I calculated the band gaps of 10 crystals of space group P3m1 with evGW0@r2SCAN, using VASP 6.6.1, and the values are collected in the table below. The crystal structures I started from were relaxed with r2SCAN. The mean atomic mass I list is simply worked out from the formula of each crystal.

```
crystal      mean atomic mass (u)  band gap (eV)
MgSnPbSe3                   97.85          0.530
MgZn3Te2Se2                 79.20          1.851
BeCd2Se3                    78.46          2.022
ZnCd3S4                     66.36          2.436
MgZn3Te4                    91.36          2.707
MgTiN2                      25.05          2.762
MgZrN2                      35.89          3.434
MgZn2O3                     33.84          3.466
MgHfN2                      57.70          3.706
MgZn3S4                     43.59          4.038
```

There is a loose tendency for crystals with a larger band gap to have a lower mean atomic mass. I'd point out MgHfN2 and MgTiN2 as a counterexample. MgHfN2 has a band gap of 3.706 eV and MgTiN2 one of 2.762 eV, while their mean atomic masses are 57.70 u and 25.05 u, so the mean atomic mass of MgHfN2 is higher. I averaged the band gap separately: 1.468 eV for the 3 crystals that contain selenium, and 3.221 eV for the rest.